**Volume per atom and density of crystals that contain aluminium**

The following table contains calculated values of the volume per atom and density for 11 crystals that contain aluminium. The calculations were carried out in UPET 0.3.1 with PET-OMat-S. The mean atomic mass is included for reference. It is obtained from the formula, not from the calculations.

| crystal | structure | mean atomic mass (u) | volume per atom (Å³) | density (g/cm³) |
|---|---|---|---|---|
| Al3GaAsP3 | Amm2 | 40 | 21.5 | 3.074 |
| Al4InAs2P3 | R3m | 47 | 23.0 | 3.367 |
| CeAl4 | I4/mmm | 50 | 20.5 | 4.019 |
| Al2SbP | P4/mmm | 52 | 20.3 | 4.217 |
| Al2CuAg | Cm | 56 | 15.3 | 6.134 |
| Mn2Al4CoAu | Pmmm | 59 | 13.6 | 7.250 |
| ZrHfAl2Ni2 | Amm2 | 74 | 15.8 | 7.719 |
| Mn2AlW | Heusler | 80 | 12.9 | 10.337 |
| TaAlGa2 | I-4m2 | 87 | 16.0 | 9.027 |
| AlGa4Sb5 | Cm | 91 | 30.1 | 5.053 |
| TaAlRu2 | P4/mmm | 103 | 14.8 | 11.474 |

The smallest volume per atom is obtained for Mn2AlW, with 12.9 Å³, and the largest for AlGa4Sb5, with 30.1 Å³. As a rule, the crystals with the higher density are those with the smaller volume per atom.

TaAlGa2 and Al2CuAg run against this tendency. Although TaAlGa2 has the higher density (9.027 g/cm³, compared with 6.134 g/cm³ for Al2CuAg), its volume per atom of 16.0 Å³ is larger than the 15.3 Å³ of Al2CuAg. The higher density of TaAlGa2 compared with Al2CuAg results from the mean atomic mass alone: 87 u for TaAlGa2 against 56 u for Al2CuAg. The volume per atom of TaAlGa2 is in fact larger, but density is mass per volume, and the difference in mass is the greater effect. Averaged over the 3 crystals that contain gallium, the volume per atom is 22.5 Å³, and averaged over the others, 17.0 Å³.